Below are Debye temperature and Young's modulus of 7 crystals of two elements. The values come from PBE+D3 calculations run in SIESTA.

| crystal | structure | elastic Debye temperature (K) | Young's modulus (GPa) |
|---|---|---|---|
| AlN | wurtzite | 917.1 | 298 |
| GaN | wurtzite | 619.8 | 270 |
| InN | wurtzite | 356.1 | 127 |
| ZnO | wurtzite | 351.3 | 90 |
| MgTe | rock salt | 307.5 | 90 |
| AlSb | zinc blende | 291.5 | 78 |
| CdTe | wurtzite | 131.6 | 26 |

The highest Young's modulus in the table belongs to AlN (298 GPa), the lowest to CdTe (26 GPa). As a rule, the Debye temperature is higher in crystals whose Young's modulus is higher. Mean Young's modulus: 232 GPa for the 3 crystals that contain nitrogen, 71 GPa for the rest. Replacing one element by the next heavier one in its group lowers Young's modulus each time: AlN 298 GPa, GaN 270 GPa, InN 127 GPa.